### Computed elastic constant C12, formation energy, Poisson's ratio and Debye temperature for crystals of space group P4/mmm that contain carbon

Each of the 17 crystals of space group P4/mmm that contain carbon below appears with its elastic constant C12, formation energy, Poisson's ratio and Debye temperature. The values come from calculations with PET-MAD-S 1.6 in UPET 0.3.1.

```
crystal,C12 (GPa),formation energy (eV/atom),Poisson's ratio,elastic Debye temperature (K)
TiNbC2,173,-0.897,0.21,792.57
HfTi3C4,129,-1.034,0.20,736.44
ZrNbC2,181,-0.855,0.22,698.84
V2PC,220,-0.241,0.30,650.97
HfTiC2,127,-1.039,0.19,641.90
HfNbC2,177,-0.914,0.21,596.34
ZrMoC2,258,-0.423,0.29,595.56
ZrHfC2,126,-1.087,0.18,585.93
NbMoC2,273,-0.280,0.30,578.95
ZrHfCN,158,-1.568,0.20,570.23
TaVCN,317,-0.888,0.30,537.39
TaNbC2,232,-0.716,0.26,515.41
HfMoC2,261,-0.494,0.29,514.71
HfTaC2,205,-0.933,0.23,495.95
TaMoC2,309,-0.310,0.31,486.77
HfWC2,276,-0.456,0.28,482.37
TaNbCN,267,-0.896,0.30,481.33
```

On the whole, the elastic constant C12 grows with the Poisson's ratio: where the Poisson's ratio is higher, the elastic constant C12 is mostly higher too. Compare V2PC with HfWC2: the Poisson's ratio of V2PC, 0.30, exceeds that of HfWC2, 0.28, yet the elastic constant C12 of V2PC, 220 GPa, is lower than the 276 GPa of HfWC2. A mean elastic constant C12 of 143 GPa characterizes the 3 crystals that contain titanium, while the remaining crystals average 233 GPa. At the top of the range in elastic constant C12 stands TaVCN with 317 GPa. At the bottom stands ZrHfC2 with 126 GPa.